For 15 crystals that contain indium we calculated the minimum optical phonon frequency and elastic constant C12 with PBEsol in VASP 6.6.1, and the results are gathered in the table below.

| crystal | min. optical phonon at Γ (cm⁻¹) | C12 (GPa) |
|---|---|---|
| Ta3In (P4/mmm) | 110.39 | 152 |
| In2SiF6 (Fm-3m) | 44.53 | 21 |
| ScAlIn2N4 (R3m) | 104.03 | 133 |
| InAuBi (half-Heusler) | 86.33 | 64 |
| Y3Al2InN6 (P31m) | 116.18 | 99 |
| In4Sb3P (P-43m) | 42.77 | 37 |
| TaInNi2 (Heusler) | 141.35 | 176 |
| InAlSb2 (P-4m2) | 47.41 | 22 |
| In2AsP (I-42d) | 55.01 | 48 |
| AlInS3 (P6_3/mmc) | -28.24 | 84 |
| GaIn4As4P (R3m) | 31.65 | 42 |
| Sc3Al2InN6 (P3m1) | 92.78 | 132 |
| In4SbP3 (R3m) | 29.74 | 46 |
| AlIn3As4 (I-42m) | 54.81 | 47 |
| In2MoO6 (P-31m) | 53.35 | 147 |

As a rule of thumb for this table, a higher elastic constant C12 goes along with a higher minimum optical phonon frequency, though not in every case. AlInS3 and InAlSb2 break the pattern: AlInS3 has the higher elastic constant C12 of the two (84 GPa versus 22 GPa), and still its minimum optical phonon frequency (-28.24 cm⁻¹) is lower than that of InAlSb2 (47.41 cm⁻¹). A further exception is found in In4SbP3 and In2SiF6, where In4SbP3 has the higher elastic constant C12 of the two (46 GPa versus 21 GPa) while its minimum optical phonon frequency (29.74 cm⁻¹) is lower than that of In2SiF6 (44.53 cm⁻¹). If we separate out the 3 crystals that contain antimony, their mean elastic constant C12 is 35 GPa, against 95 GPa for the remainder of the table. The elastic constant C12 ranges from 21 GPa for In2SiF6 up to 176 GPa for TaInNi2. In the phonon table, frequencies are listed with a negative sign when they are imaginary, and any such entry means the structure is not stable in the form given here.